In this example, 12 crystals that contain tin are compared. Their net spin moments per atom were calculated with HSEsol, using VASP. For the relaxation of the crystal structures, which was done before these calculations, PBEsol had been used. The mean atomic mass in the table is not a result of the calculations. It follows directly from the formula.

| crystal | net moment per atom (μB) | mean atomic mass (u) |
|---|---|---|
| EuSnN2 (P3m1) | 1.68 | 75 |
| Nd2NiSnO6 (P4/mmm) | 0.80 | 56 |
| ZrCo2Sn (Heusler) | 0.52 | 82 |
| NbFeSn2O6 (P4/mmm) | 0.50 | 48 |
| CrSnO4 (Cmmm) | 0.33 | 39 |
| La2NiSnO6 (P4/mmm) | 0.20 | 55 |
| Y2NiSnO6 (P4/mmm) | 0.20 | 45 |
| Co3GeSnS2 (R-3m) | 0.14 | 62 |
| CoAg2SnS4 (I-42m) | 0.00 | 65 |
| Li2CoSnS4 (I-42m) | 0.00 | 40 |
| CoCu2SnS4 (Fmm2) | 0.00 | 54 |
| CoCu2SnSe4 (Fmm2) | 0.00 | 78 |

For the 6 crystals that contain cobalt, the net spin moment per atom averages 0.11 μB. The remaining crystals average 0.62 μB. The net spin moment per atom does not follow the mean atomic mass in any clear way for the crystals listed here.